The table lists the formation energy and mean nearest-neighbour distance of 12 crystals of three elements, which we calculate with rev-vdW-DF2 in VASP. We compute the mean atomic mass from the formula rather than from the simulations.

| crystal | mean atomic mass (u) | formation energy (eV/atom) | mean nearest-neighbour distance (Å) |
|---|---|---|---|
| MoPI (P6_3mc) | 84.6 | −0.140 | 2.56 |
| In2Ge2Te5 (P-3m1) | 112.5 | −0.172 | 2.94 |
| Ga2Pb2Te5 (P-3m1) | 132.4 | −0.218 | 3.01 |
| WPbSe4 (P2/m) | 117.8 | −0.232 | 2.60 |
| ZnHgSe2 (P-3m1) | 106.0 | −0.262 | 2.58 |
| Al2In3P5 (I-4m2) | 55.3 | −0.364 | 2.47 |
| CrPS3 (C2/m) | 35.8 | −0.461 | 2.17 |
| NbSbSe4 (C2/m) | 88.4 | −0.492 | 2.61 |
| Hf2VSe6 (P-3m1) | 98.0 | −1.093 | 2.62 |
| Mg5CdS6 (Cmm2) | 35.5 | −1.111 | 2.59 |
| Cu2OF2 (C2/m) | 36.2 | −1.190 | 1.89 |
| TiCrCl6 (C2) | 39.1 | −1.514 | 2.37 |

The formation energy is highest for MoPI, at −0.140 eV/atom, and lowest for TiCrCl6, at −1.514 eV/atom. Sorting by formation energy, we find that the mean atomic mass mostly rises along with it.

A case that does not fit is the comparison of MoPI (formation energy −0.140 eV/atom, mean atomic mass 84.6 u) with WPbSe4 (formation energy −0.232 eV/atom, mean atomic mass 117.8 u), where the higher formation energy is accompanied by a lower mean atomic mass. Hf2VSe6 and Mg5CdS6 have nearly the same formation energy (−1.093 eV/atom and −1.111 eV/atom), but clearly different values of the mean atomic mass (98.0 u and 35.5 u).